Results for crystals of space group I4/mmm that contain bromine: bulk modulus, effective hole mass and effective electron mass

The table below lists the bulk modulus, effective hole mass and effective electron mass of 8 crystals of space group I4/mmm that contain bromine, all of which I calculated with PBEsol in VASP.

```
crystal	bulk modulus (GPa)	hole mass (mₑ)	electron mass (mₑ)
Ag3BrCl2	55	0.5	0.23
Ag3IBr2	50	0.4	0.18
Zn2CdBr4F2	38	0.9	0.25
Cs2InAgBr2Cl4	30	0.5	0.23
CsAuBr3	17	0.1	0.12
CsRbIBr	15	1.1	0.29
Cs3Rb2I3Br2	11	1.1	0.35
Cs3I2Br	11	1.1	0.35
```

When I compared the bulk modulus with the effective electron mass, a higher bulk modulus was most of the time linked to a smaller effective electron mass. For Ag3BrCl2 and CsAuBr3, the relation is reversed. The bulk modulus of Ag3BrCl2 is higher (55 GPa against 17 GPa), but its effective electron mass is larger (0.23 mₑ against 0.12 mₑ).